## Calculated surface energy and net spin moment per atom of films that contain cobalt

The data set covers 7 films that contain cobalt. For each of them it gives the surface energy and net spin moment per atom, calculated with r2SCAN using the unnamed plane-wave code.

```
crystal,crystal structure,film,surface energy (J/m²),net moment per atom (μB)
SrCoGe2O6(001),C2/c,7.9 Å,0.92,0.300
Co3Rh(311),Cu3Au type,4.3 Å,2.44,1.777
FeCo(110),CsCl type,6.0 Å,2.72,2.345
Co3Ni2Pt(001),I4_1/amd,15.8 Å,2.56,1.293
CoAs2O6(10-11),P-31m,12.1 Å,1.02,0.333
TaAlCo2(110),Heusler,6.2 Å,2.76,0.292
Al4GaCo5(110),P4/mmm,4.0 Å,2.13,0.686
```

No clear connection between net spin moment per atom and surface energy can be seen in these data. The highest surface energy in the table belongs to TaAlCo2(110), at 2.76 J/m², and the lowest to SrCoGe2O6(001), at 0.92 J/m².